## Formation energy and band gap calculated for crystals that contain scandium

Calculations with PBE in Quantum ESPRESSO 7.5 give the formation energy and band gap of the 19 crystals that contain scandium listed in the table below. The mean atomic mass in the table is not a result of the calculations. It follows directly from the formula.

```
crystal             mean atomic mass (u)  formation energy (eV/atom)  band gap (eV)
Sc5Al3N8 (Pm)                      26.11                      -1.595           0.49
ScTiN2 (P4/mmm)                    30.21                      -1.816           0.00
YSc2AlN4 (R3m)                     32.73                      -1.573           0.25
ScAlCu2O4 (C2/m)                   32.88                      -2.157           1.91
Sc5ZrN6 (C2/m)                     33.34                      -1.941           0.00
LaScAl2O6 (P4/mmm)                 33.38                      -3.035           1.98
Sc3Al3In2N8 (Pm)                   34.84                      -1.063           1.76
YSc8InN10 (P-1)                    35.17                      -1.652           0.48
ScP (rock salt)                    37.97                      -1.523           0.00
YSc2GaN4 (R3m)                     38.07                      -1.325           0.57
ScAl2BiO6 (P-3m1)                  40.39                      -2.546           1.99
YScAlIn2N5 (Imm2)                  46.05                      -0.725           1.52
ScInN2 (Cmmm)                      46.95                      -0.751           1.02
ScNbSi2 (Pmn2_1)                   48.51                      -0.741           0.00
ScAs (rock salt)                   59.94                      -1.379           0.00
Sc2Hf2InN5 (R-3m)                  63.17                      -1.473           0.50
ScZr2Al (Heusler)                  63.60                      -0.126           0.00
LiScIr4O8 (F-43m)                  67.77                      -1.043           1.31
ScCd3 (P6_3/mmc)                   95.55                      -0.226           0.00
```

The highest formation energy in the table belongs to ScZr2Al (-0.126 eV/atom), the lowest to LaScAl2O6 (-3.035 eV/atom). On the whole, the formation energy is higher where the mean atomic mass is higher. This is a tendency, not a strict law. One departure from the rule is found in ScAl2BiO6, whose mean atomic mass of 40.39 u is higher than the 32.73 u of YSc2AlN4, while its formation energy of -2.546 eV/atom is lower than the -1.573 eV/atom of YSc2AlN4.